**Crystals that contain tin: density of states near the Fermi level, mean nearest-neighbour distance and density**

Each row is one of 6 crystals that contain tin. The columns give the density of states near the Fermi level, mean nearest-neighbour distance and density. These were calculated in SIESTA 5.4.2 with LDA.

| crystal | DOS within 0.2 eV of the Fermi level (states/eV per atom) | mean nearest-neighbour distance (Å) | density (g/cm³) |
|---|---|---|---|
| NbSnS4 (P-6m2) | 0.53 | 2.53 | 4.859 |
| Ni3Ag3Sn2 (Pm) | 0.51 | 2.58 | 10.244 |
| Ag3PtSn4 (P2/m) | 0.36 | 2.74 | 9.611 |
| Ag3Pd3Sn2 (Pm) | 0.34 | 2.75 | 11.191 |
| Ag2PdSn (P3m1) | 0.31 | 2.74 | 10.470 |
| Li2CuSn (F-43m) | 0.24 | 2.66 | 5.603 |

The density and the mean nearest-neighbour distance tend to rise together. A higher density mostly goes with a larger mean nearest-neighbour distance. One exception is Ni3Ag3Sn2. It has a higher density than Ag3PtSn4 (10.244 g/cm³ against 9.611 g/cm³), but a smaller mean nearest-neighbour distance (2.58 Å against 2.74 Å). The density ranges from 4.859 g/cm³ for NbSnS4 to 11.191 g/cm³ for Ag3Pd3Sn2.